Data on shear modulus, transverse speed of sound, minimum optical phonon frequency and Poisson's ratio for crystals that contain iron

For 9 crystals that contain iron, the shear modulus, transverse speed of sound, minimum optical phonon frequency and Poisson's ratio were calculated with PET-OMat-S using UPET and are given below.

| crystal | shear modulus (GPa) | transverse speed of sound (km/s) | min. optical phonon at Γ (cm⁻¹) | Poisson's ratio |
|---|---|---|---|---|
| VFeP (half-Heusler) | 121 | 4.483 | 313 | 0.25 |
| Fe5Ni2Pt3 (P4/mmm) | 97 | 2.750 | 46 | 0.28 |
| FeCoNi2 (Cmmm) | 86 | 3.133 | 121 | 0.29 |
| Fe2NiPt (P2/m) | 83 | 2.633 | 90 | 0.28 |
| MnFe3 (P2/m) | 81 | 3.125 | 158 | 0.30 |
| MnFe3Co2Pt2 (Pmmm) | 72 | 2.478 | 93 | 0.25 |
| Ga3Fe3Co4Ni2 (P-3m1) | 45 | 2.295 | 77 | 0.38 |
| ZrFe2WO8 (Amm2) | 31 | 2.474 | 90 | 0.28 |
| Fe3Co4Ni2Ge3 (P-3m1) | 27 | 1.769 | 57 | 0.42 |

Among these crystals, the minimum optical phonon frequency of VFeP is highest, at 313 cm⁻¹. That of Fe5Ni2Pt3 is lowest, at 46 cm⁻¹. A higher minimum optical phonon frequency mostly goes with a higher transverse speed of sound.

Compared with Fe5Ni2Pt3, ZrFe2WO8 has a higher minimum optical phonon frequency, 90 cm⁻¹ against 46 cm⁻¹, and nevertheless a lower transverse speed of sound, 2.474 km/s against 2.750 km/s. Averaged over the 5 crystals that contain nickel, the minimum optical phonon frequency is 78 cm⁻¹. The remaining crystals average 164 cm⁻¹. Calculations of this kind do not establish whether all of these crystals can be synthesised, and some exist only on paper.